The table below lists transverse speed of sound and volume per atom for 16 crystals of space group Pm that contain germanium, calculated with SevenNet-l3i5 in SevenNet 0.13.0.

| crystal | transverse speed of sound (km/s) | volume per atom (Å³) |
|---|---|---|
| Si2GeSnO8 | 5.024 | 9.5 |
| SiGeSn2O8 | 4.238 | 10.7 |
| ZrHfGeSnO8 | 3.687 | 12.1 |
| CoNiCuGe2 | 2.445 | 13.0 |
| Ti4Ni4SiGe3 | 2.925 | 13.8 |
| NiIr3Si3Ge | 1.924 | 14.3 |
| CoNiPt2Ge4 | 1.781 | 15.1 |
| ZrV3Si2Ge2 | 2.993 | 15.1 |
| NiPt3Si2Ge2 | 1.628 | 15.3 |
| Pd4Si3Ge | 2.039 | 15.5 |
| TaSi3Ge2C2 | 2.587 | 15.7 |
| HfSi3Ge2C2 | 2.283 | 16.4 |
| TiNiMo2Ge8 | 2.042 | 16.4 |
| PdPt3Ge4 | 1.443 | 16.9 |
| Si2Ge11Sn3 | 2.158 | 25.5 |
| Ge3SnTe2S2 | 1.344 | 27.1 |

Of all entries, Si2GeSnO8 shows the highest transverse speed of sound (5.024 km/s) and Ge3SnTe2S2 the lowest (1.344 km/s). On the whole, the volume per atom falls as the transverse speed of sound rises: where the transverse speed of sound is higher, the volume per atom is mostly smaller. The tendency does not hold for TaSi3Ge2C2 and NiIr3Si3Ge. Although TaSi3Ge2C2 has the higher transverse speed of sound, 2.587 km/s compared with 1.924 km/s, its volume per atom of 15.7 Å³ is larger than the 14.3 Å³ of NiIr3Si3Ge. For the 3 entries that contain oxygen, the mean transverse speed of sound is 4.316 km/s. The remaining entries give 2.122 km/s.